# Calculated density, lattice parameter a and Fermi velocity of crystals of the Cu3Au type

Below are calculated values of density, lattice parameter a and Fermi velocity for 7 crystals of the Cu3Au type. The calculations used MS2 in VASP 6.6.1.

```
crystal	density (g/cm³)	a (Å)	mean Fermi velocity (×10⁵ m/s)
Ir3W	22.2	3.8447	4.8
Ir3Mo	19.6	3.8455	4.7
CrIr3	19.4	3.7773	5.8
TaRu3	13.9	3.8640	5.0
Ni3Pt	13.2	3.6004	2.7
Ni3Ge	9.5	3.5155	1.8
Ni3P	8.4	3.4408	2.2
```

Crystals with a higher density mostly have a larger lattice parameter a as well. The tendency has exceptions. Ir3W and TaRu3 do not fit the tendency. The density is 22.2 g/cm³ for Ir3W and 13.9 g/cm³ for TaRu3. The lattice parameter a is 3.8447 Å for Ir3W and 3.8640 Å for TaRu3, so the lattice parameter a of Ir3W is smaller.